The data set contains 11 crystals that contain samarium. For each, the mean nearest-neighbour distance and Fermi velocity were calculated with PBEsol, using VASP.

| crystal | structure | mean nearest-neighbour distance (Å) | mean Fermi velocity (×10⁵ m/s) |
|---|---|---|---|
| LaSm | P4/mmm | 3.6002 | 1.247 |
| LaSm | R-3m | 3.6075 | 1.085 |
| SmLuTe2 | R-3m | 3.0314 | 1.083 |
| SmY | P4/mmm | 3.5226 | 1.040 |
| SmCd | CsCl type | 3.3020 | 0.839 |
| SmBi | rock salt | 3.2166 | 0.713 |
| SmY | NiAs type | 3.5599 | 0.692 |
| RbSmTe2 | R-3m | 3.2615 | 0.652 |
| SmO | rock salt | 2.4718 | 0.626 |
| RbSmS2 | R-3m | 2.9237 | 0.577 |
| SmS | rock salt | 2.8441 | 0.528 |

LaSm (R-3m) shows the largest mean nearest-neighbour distance in the set, 3.6075 Å, while SmO shows the smallest, 2.4718 Å. In general, a higher Fermi velocity is accompanied by a larger mean nearest-neighbour distance, with some exceptions. One case that departs from this is SmLuTe2, whose Fermi velocity of 1.083 ×10⁵ m/s exceeds the 0.692 ×10⁵ m/s of SmY (NiAs type), while its mean nearest-neighbour distance of 3.0314 Å is smaller than the 3.5599 Å of SmY (NiAs type).